Below are the effective hole mass and minimum direct gap of 12 crystals of space group Imm2. We calculated them with r2SCAN, using VASP 6.6.1. The structures were relaxed beforehand with PBE. Unlike the other values, the mean atomic mass is simply worked out from the formula.

| crystal | mean atomic mass (u) | hole mass (mₑ) | minimum direct gap (eV) |
|---|---|---|---|
| Zn4HgTeSe4 | 90.56 | 0.21 | 0.80 |
| Al2GaSb3 | 81.49 | 0.14 | 1.15 |
| Al3Sb2As | 66.56 | 0.21 | 1.49 |
| Si2Ge3Sn | 65.46 | 0.09 | 0.67 |
| Ga3In2AsP4 | 63.76 | 0.17 | 1.09 |
| Al6BAs6P | 46.66 | 0.30 | 1.22 |
| BaHfAl2O6 | 46.58 | 1.24 | 4.39 |
| SrHfAl2O6 | 41.61 | 1.26 | 4.52 |
| ScAlInN3 | 38.13 | 0.52 | 2.39 |
| BaZrAl2O6 | 37.85 | 1.30 | 3.77 |
| Al3AsP2 | 36.30 | 0.33 | 1.94 |
| Ga2B3PN4 | 25.89 | 0.39 | 1.25 |

Here effective hole mass and minimum direct gap mostly rise together. A larger effective hole mass usually comes with a larger minimum direct gap. Compare Zn4HgTeSe4 and Al2GaSb3. Zn4HgTeSe4 has the larger effective hole mass, 0.21 mₑ against 0.14 mₑ. But its minimum direct gap, 0.80 eV, is smaller than the 1.15 eV of Al2GaSb3. For the 3 crystals that contain oxygen, the effective hole mass averages 1.27 mₑ. For all the others it averages 0.26 mₑ.